Calculated values (PBE, VASP 6.6.1) of the volume per atom and density are tabulated for 15 crystals of space group Im-3m that contain boron. The mean atomic mass is not a calculated result. It follows from the formula.

| crystal | mean atomic mass (u) | volume per atom (Å³) | density (g/cm³) |
|---|---|---|---|
| Li7B | 7 | 14.9 | 0.82 |
| SiB4 | 14 | 9.4 | 2.53 |
| Cs3B | 102 | 60.3 | 2.82 |
| Si7B | 26 | 13.6 | 3.17 |
| Ti4B | 40 | 15.8 | 4.25 |
| Cs4La3B | 120 | 46.1 | 4.32 |
| RuB4 | 29 | 10.5 | 4.54 |
| PdB4 | 30 | 10.6 | 4.69 |
| AuB6 | 37 | 13.0 | 4.76 |
| Cr3B4 | 28 | 9.1 | 5.19 |
| Zr4B | 75 | 20.6 | 6.06 |
| Nb3B | 72 | 16.9 | 7.13 |
| B5Bi3 | 85 | 16.7 | 8.47 |
| Ag7B | 96 | 16.9 | 9.41 |
| Ru4B | 83 | 13.9 | 9.90 |

A tendency is seen for the mean atomic mass to be higher in crystals whose volume per atom is larger. Against the tendency, the mean atomic mass of Li7B is lower than that of RuB4 (7 u against 29 u), although Li7B has the larger volume per atom (14.9 Å³ against 10.5 Å³). The largest volume per atom in the table is found for Cs3B (60.3 Å³), the smallest for Cr3B4 (9.1 Å³).